The table holds 12 crystals of space group P2/m that contain sulfur. It lists their lattice parameter b and mean nearest-neighbour distance. VASP was used to compute these with PBE+D3(BJ).

| crystal | b (Å) | mean nearest-neighbour distance (Å) |
|---|---|---|
| ZrTi3S8 | 3.44 | 2.43 |
| W2Se3S | 3.25 | 2.47 |
| Sn2TeSe2S | 3.87 | 2.72 |
| HfTaSn2S8 | 3.56 | 2.51 |
| TaWS4 | 3.26 | 2.43 |
| HfVS4 | 3.41 | 2.41 |
| Sn2Te3S | 4.11 | 2.88 |
| TiMoS4 | 3.24 | 2.40 |
| ZrPtSe2S2 | 3.68 | 2.50 |
| TaIrS4 | 3.47 | 2.41 |
| HfMoS4 | 3.36 | 2.45 |
| HfTiSe2S2 | 3.55 | 2.50 |

Crystals with a larger mean nearest-neighbour distance mostly have a larger lattice parameter b as well. This is a tendency, not a strict rule. An exception: W2Se3S has a mean nearest-neighbour distance of 2.47 Å, above the 2.41 Å of TaIrS4. Its lattice parameter b, 3.25 Å, is smaller than the 3.47 Å of TaIrS4. Sn2Te3S has the largest lattice parameter b in the table, at 4.11 Å. TiMoS4 has the smallest, at 3.24 Å.